I run LDA calculations in CP2K 2026.2 for 11 crystals that contain tellurium, and the table shows the resulting volume per atom and density. The mean atomic mass is not a calculated result. It follows from the formula alone.

| crystal | structure | mean atomic mass (u) | volume per atom (Å³) | density (g/cm³) |
|---|---|---|---|---|
| GeTe | Ibam | 100.1 | 33.930 | 4.9 |
| Bi2Te3 | R3m | 160.2 | 33.723 | 7.9 |
| Zr2Pb3Te7 | I4/mmm | 141.4 | 32.109 | 7.3 |
| Sb2Te2Se | R3m | 115.5 | 29.221 | 6.6 |
| Sb2Te2Se | C2/m | 115.5 | 28.958 | 6.6 |
| CdSnTe2 | R-3m | 121.6 | 28.433 | 7.1 |
| In2Ge2Te5 | P-3m1 | 112.5 | 27.954 | 6.7 |
| Cd2SnTeSe2 | P3m1 | 104.8 | 24.558 | 7.1 |
| Ge4Te3Se | C2/m | 94.0 | 24.337 | 6.4 |
| Ge6Te3Se2S | C2/m | 84.0 | 22.721 | 6.1 |
| Ge2TeS | P4/mmm | 76.2 | 22.249 | 5.7 |

The density and the mean atomic mass mostly go together. A higher density usually comes with a higher mean atomic mass. Against this tendency, Cd2SnTeSe2 has a higher density than Sb2Te2Se (R3m) (7.1 g/cm³ against 6.6 g/cm³) and yet a lower mean atomic mass (104.8 u against 115.5 u). The atoms of Sb2Te2Se (R3m) are heavier, yet it is less dense than Cd2SnTeSe2. The reason is that they take up more room, 29.221 Å³ per atom against 24.558 Å³, and density is the mean atomic mass divided by the volume per atom. I find the same kind of exception when I compare Ge6Te3Se2S with GeTe. With 6.1 g/cm³ against 4.9 g/cm³, Ge6Te3Se2S has the higher density, and still its mean atomic mass is lower: 84.0 u, where GeTe gives 100.1 u. Although GeTe has heavier atoms than Ge6Te3Se2S, it is the less dense of the two. Its volume per atom is 33.930 Å³ compared with 22.721 Å³, and that outweighs the extra mass. The density ranges from 4.9 g/cm³ for GeTe up to 7.9 g/cm³ for Bi2Te3.